Data set of minimum direct gaps for crystals of space group P4/nmm that contain selenium

Here you will find calculated values of the minimum direct gaps for 9 crystals of space group P4/nmm that contain selenium. The calculations were done with r2SCAN in GPAW. Unlike the other columns, the mean atomic mass was not calculated but taken from the formula of each crystal.

```
crystal  mean atomic mass (u)  minimum direct gap (eV)
ZrSeO                      62                    1.017
Ge2SeS                     64                    0.728
Pb2SeS                    131                    0.592
KLiSe                      42                    3.252
CuBiSeO                    92                    0.638
NaAgSe                     70                    0.727
Cd2SeS                     84                    1.079
KNaSe                      47                    2.669
CsNaSe                     78                    2.791
```

As a general tendency, the mean atomic mass is lower where the minimum direct gap is larger. Compare CsNaSe with ZrSeO. Although CsNaSe has the larger minimum direct gap (2.791 eV, against 1.017 eV for ZrSeO), its mean atomic mass of 78 u is higher than the 62 u of ZrSeO. The largest minimum direct gap in the table belongs to KLiSe, at 3.252 eV. The smallest belongs to Pb2SeS, at 0.592 eV.